Calculated density, elastic constant C33 and elastic constant C11 are tabulated for 7 crystals of space group P3m1 that contain nitrogen. Calculations were done with PET-MAD-S 1.6 in UPET. Calculations of this kind do not show whether all of these crystals can be made. Some exist only on paper.

\begin{tabular}{lrrr}
\hline
crystal & density (g/cm³) & C33 (GPa) & C11 (GPa) \\
\hline
TaV2CN2 & 9.39 & 760 & 585.5 \\
Zr2VCN2 & 6.73 & 401 & 417.6 \\
Al6AsN5 & 3.47 & 90 & 288.9 \\
YAl4InN6 & 4.40 & 331 & 288.9 \\
YGa5N6 & 5.81 & 338 & 287.0 \\
YGa2InN4 & 5.89 & 270 & 228.8 \\
Y3Al2InN6 & 4.77 & 204 & 198.3 \\
\hline
\end{tabular}

The density ranges from 3.47 g/cm³ for Al6AsN5 to 9.39 g/cm³ for TaV2CN2. A higher density mostly goes with a higher elastic constant C33 here. Compare YGa2InN4 (density 5.89 g/cm³, elastic constant C33 270 GPa) with YAl4InN6 (density 4.40 g/cm³, elastic constant C33 331 GPa). YGa2InN4 has the higher density, yet the lower elastic constant C33. Averaged over the 3 crystals that contain aluminium, the density is 4.21 g/cm³. Over the remaining crystals it is 6.96 g/cm³.